This table collects calculated density of states near the Fermi level and work function for 13 films that contain magnesium, obtained with PBE in GPAW. A prior relaxation with PBEsol provided the crystal structures for these calculations.

\begin{tabular}{lrrrr}
\hline
crystal & crystal structure & film & DOS within 0.2 eV of the Fermi level (states/eV per atom) & work function (eV) \\
\hline
LiMg2Pt(110) & Heusler & 4.5 Å & 0.55 & 3.5 \\
Mg2TiAl3Cu2(001) & – & 14 Å, Ti at the surface & 0.53 & 3.0 \\
Mg2Al3CdCu2(001) & – & 14 Å, Cd at the surface & 0.40 & 4.0 \\
MgAl2Si2(11-20) & – & 8 Å, Al at the surface & 0.12 & 4.2 \\
SrMg2(10-10) & P6\_3/mmc & 16.7 Å & 0.83 & 2.8 \\
Mg2ZnFeO4(110) & – & 8 Å, Fe at the surface & 0.45 & 2.6 \\
MgBi(11-20) & – & 9 Å, Mg at the surface & 0.35 & 3.6 \\
LaMgAg2(110) & – & 10 Å, La at the surface & 0.80 & 2.7 \\
Mg2Al10Cd3(100) & – & 7 Å, Mg at the surface & 0.41 & 3.6 \\
MgAl2Cu(001) & – & 14 Å, Al at the surface & 0.36 & 4.3 \\
MgIn(110) & P4/mmm & 18.3 Å & 0.42 & 3.9 \\
MgGaN(100) & P4/nmm & 7.9 Å & 0.18 & 3.6 \\
LiMg(110) & CsCl type & 19.4 Å & 0.49 & 3.7 \\
\hline
\end{tabular}

Of all entries, SrMg2(10-10) has the highest density of states near the Fermi level, 0.83 states/eV per atom, and MgAl2Si2(11-20) the lowest, 0.12 states/eV per atom. Where the density of states near the Fermi level is higher, the work function is usually smaller. The tendency does not hold for LiMg2Pt(110) and Mg2ZnFeO4(110). With 0.55 states/eV per atom against 0.45 states/eV per atom, LiMg2Pt(110) leads in density of states near the Fermi level, while its work function of 3.5 eV is larger than the 2.6 eV of Mg2ZnFeO4(110). The tendency also fails for Mg2Al3CdCu2(001) relative to MgGaN(100): despite a higher density of states near the Fermi level (0.40 states/eV per atom against 0.18 states/eV per atom), Mg2Al3CdCu2(001) shows a larger work function, namely 4.0 eV against 3.6 eV.